**Change in volume per atom and distance to the site's neighbours computed for a set of point defects in crystals that contain niobium**

This table holds the change in volume per atom and distance to the site's neighbours for 15 point defects in crystals that contain niobium. None of it is measured: the numbers were computed with PET-MAD-S 1.6, using UPET.

\begin{tabular}{lrrrr}
\hline
crystal & crystal structure & defect & change in volume (\%) & mean distance to neighbours (Å) \\
\hline
NbAs & I4\_1md & 10\% Mo & -0.88 & 2.59 \\
Ti2NbCN2 & Immm & 10\% Mo & 0.35 & 2.19 \\
NbW2Mo2 & I4mm & 10\% Pb & 1.58 & 2.86 \\
TiNbN2 & P3m1 & 12.5\% C & 1.03 & 2.01 \\
Nb2AsP & Imm2 & 11.1\% Se & -0.04 & 2.62 \\
NbMoC2 & P-3m1 & 25\% Ta & -0.05 & 2.26 \\
NbN & WC type & Pt-doped, cell of 36 atoms & 0.27 & 2.38 \\
NbW2Mo3C6 & P3m1 & 16.7\% B & 1.58 & 2.29 \\
TaNb3C4 & P-6m2 & Hf-doped, cell of 32 atoms & 0.69 & 2.20 \\
NbW2Mo & P2/m & 12.5\% Hf, +1\% biaxial strain in the (001) plane & 0.21 & 2.81 \\
Sr2TiNbO6 & I4/m & La-doped, cell of 30 atoms & 0.20 & 2.79 \\
NbO & Pm-3m & 8.33\% W & -0.77 & 2.10 \\
Zr3Hf2NbN6 & P3m1 & 16.7\% Ta & -1.04 & 2.23 \\
TaNbP2 & Pmm2 & 6.25\% S & -0.26 & 2.54 \\
NaNbO3 & R3c & Li-doped, cell of 40 atoms & -0.77 & 2.26 \\
\hline
\end{tabular}

Knowing the distance to the site's neighbours of a crystal here does not tell you much about its change in volume per atom. The distance to the site's neighbours barely differs between NbW2Mo3C6 with 16.7% B (2.29 Å) and Li-doped NaNbO3 (2.26 Å). The change in volume per atom does: 1.58 % against -0.77 %. For the 3 entries that contain tungsten, the mean change in volume per atom comes to 1.12 %. For all other entries it is -0.11 %.